# Indium-doped crystals, calculated distance to the site's neighbours and substitution energy

The table lists distance to the site's neighbours and substitution energy for 9 indium-doped crystals, calculated with rev-vdW-DF2 in VASP 6.6.1.

```
crystal      crystal structure                                                                defect  mean distance to neighbours (Å)  substitution energy (eV)
GeSb2Te2Se2                R3m                                            In-doped, cell of 28 atoms                            2.812                     -0.40
NbWTe2S2                 P-6m2                                            In-doped, cell of 24 atoms                            2.630                      3.29
FeTe                      Cmme   In-doped, −2.4% biaxial strain in the (001) plane, cell of 32 atoms                            2.702                      1.51
ZnPbS2                    R-3m  In-doped, −4.5% biaxial strain in the (0001) plane, cell of 32 atoms                            2.444                      0.16
GeSb2Te4                   R3m                                            In-doped, cell of 28 atoms                            2.965                     -0.28
HfWTe3S                   P3m1                                            In-doped, cell of 24 atoms                            2.685                      2.81
PtSnSe4                   P2/m                                            In-doped, cell of 24 atoms                            2.759                      0.07
HfSnSe2S2                 P3m1                                            In-doped, cell of 24 atoms                            2.735                      0.28
Nb2WMoS8                  Pmm2                                            In-doped, cell of 24 atoms                            2.584                      4.42
```

Substitution energy ranges from -0.40 eV for In-doped GeSb2Te2Se2 to 4.42 eV for In-doped Nb2WMoS8. Crystals with a larger distance to the site's neighbours mostly have a lower substitution energy. Against this tendency, the distance to the site's neighbours of In-doped HfWTe3S exceeds that of In-doped ZnPbS2 (2.685 Å against 2.444 Å), while its substitution energy is higher: 2.81 eV against 0.16 eV. Mean substitution energy: 3.51 eV for the 3 crystals that contain tungsten, 0.22 eV for the rest.